The table holds calculated volumes per atom. It covers 13 crystals of space group I4mm. The method is PET-OMat-S, and the program is UPET. The mean atomic mass is not a result of the calculations. It follows from the formula.

| crystal | volume per atom (Å³) | mean atomic mass (u) |
|---|---|---|
| SrPtSn3 | 27.1 | 127.8 |
| SrPtGe3 | 21.1 | 100.1 |
| WSiGe | 14.5 | 94.9 |
| BaNi2GeSn | 22.2 | 89.2 |
| Cd2SnSe2S | 24.2 | 88.9 |
| SmPtSi3 | 17.8 | 85.9 |
| Hf2CrCN2 | 11.3 | 74.8 |
| SrPtSi3 | 18.8 | 73.4 |
| ZrHfAl6 | 17.3 | 54.0 |
| YGaInN3 | 12.8 | 52.6 |
| RuWO5 | 17.5 | 52.1 |
| SrCaVO4 | 13.2 | 34.7 |
| Ti7C3N4 | 9.9 | 30.5 |

A higher mean atomic mass tends to go with a larger volume per atom. WSiGe and SrPtSi3 run against this tendency. The mean atomic mass of WSiGe is higher, at 94.9 u against 73.4 u. Yet its volume per atom is smaller, at 14.5 Å³ against 18.8 Å³. In SrPtSi3 18.8 Å³, SrPtGe3 21.1 Å³, SrPtSn3 27.1 Å³, one element goes down its group of the periodic table. The volume per atom increases steadily along the series. For the 3 crystals that contain tin, the volume per atom averages 24.5 Å³. For all others it averages 15.4 Å³. Hf2CrCN2 and SrPtSi3 are close in mean atomic mass (74.8 u and 73.4 u). They are far apart in volume per atom (11.3 Å³ and 18.8 Å³).